### Computed mean nearest-neighbour distance, density and formation energy for crystals of space group P-3m1

For this sheet I ran PBEsol calculations in Quantum ESPRESSO on 18 crystals of space group P-3m1. The table gives the resulting mean nearest-neighbour distance, density and formation energy. Unlike the other columns, the mean atomic mass comes from the formula and not from any calculation.

| crystal | mean nearest-neighbour distance (Å) | density (g/cm³) | formation energy (eV/atom) | mean atomic mass (u) |
|---|---|---|---|---|
| Ti3AsO2 | 2.20 | 5.95 | −1.84 | 42 |
| Cs2ScAuCl6 | 2.74 | 4.21 | −1.73 | 72 |
| Li2MnO2 | 2.00 | 3.68 | −1.62 | 20 |
| Cu9Au2Pt | 2.59 | 12.78 | −0.09 | 97 |
| Na2W3O9 | 2.03 | 7.16 | −2.22 | 53 |
| AlIn2Ni3 | 2.57 | 8.58 | −0.26 | 72 |
| In4Cu7Au | 2.60 | 10.16 | 0.03 | 92 |
| ZrWMo2N4 | 2.17 | 10.53 | −0.78 | 65 |
| Sc3Ni2Pt | 2.71 | 7.77 | −0.74 | 75 |
| SrCd2As2 | 2.80 | 6.12 | −0.63 | 92 |
| Ge6SeS5 | 2.68 | 4.81 | −0.28 | 56 |
| Ge3SeS2 | 2.70 | 5.05 | −0.27 | 60 |
| Ag3Au5Sn8 | 2.79 | 10.45 | −0.15 | 141 |
| Ta2NbC3 | 2.21 | 12.40 | −0.68 | 82 |
| Ti3Ta3Al2C4 | 2.24 | 8.58 | −0.78 | 66 |
| Al3Co2Ir | 2.46 | 8.99 | −0.70 | 65 |
| VMo2N3 | 2.10 | 8.46 | −0.87 | 47 |
| Zr3HfRu2N6 | 2.17 | 8.91 | −0.89 | 62 |

I find the highest formation energy for In4Cu7Au (0.03 eV/atom) and the lowest for Na2W3O9 (−2.22 eV/atom). In most cases, the crystal with the higher formation energy also has the higher mean atomic mass. Not every pair follows this. For Ge6SeS5 the formation energy is −0.28 eV/atom and for Cs2ScAuCl6 it is −1.73 eV/atom, so Ge6SeS5 has the higher formation energy, yet the mean atomic mass of Ge6SeS5, 56 u, is lower than that of Cs2ScAuCl6, 72 u. Of the crystals in the table, 3 contain oxygen. Their mean formation energy is −1.89 eV/atom, against −0.59 eV/atom for the remaining ones.